## Net spin moment per atom and lattice parameter a across crystals of space group P-31c

Here we turn to 8 crystals of space group P-31c. Their net spin moment per atom and lattice parameter a, as calculated with PBE+U in VASP 6.6.1, are listed in the table that follows. Only the mean atomic mass stands apart from the calculated values, because it is determined by the formula.

```
crystal      net moment per atom (μB)  a (Å)  mean atomic mass (u)
SrLiVF6                         0.222   5.30                 28.83
LaVBiO6                         0.000   5.47                 54.98
LuVTeO6                         0.000   5.29                 49.95
Li2Mn2Al2O7                     0.615   4.98                 22.29
NaCaNiF6                        0.333   5.47                 26.19
CaNiAgF6                        0.111   5.52                 35.63
YCoTeO6                         0.000   5.05                 41.27
CaFeAgF6                        0.556   5.68                 35.31
```

Among the crystals, 3 contain vanadium. Their net spin moment per atom averages 0.074 μB, and that of the others averages 0.323 μB. The table suggests that the mean atomic mass generally runs against the net spin moment per atom: crystals whose net spin moment per atom is larger mostly have a mean atomic mass that is lower. Looking closely, CaFeAgF6 and SrLiVF6 do not fit the pattern. The net spin moment per atom is 0.556 μB for CaFeAgF6 and 0.222 μB for SrLiVF6, while the mean atomic mass is 35.31 u for CaFeAgF6 and 28.83 u for SrLiVF6, so the mean atomic mass of CaFeAgF6 is higher.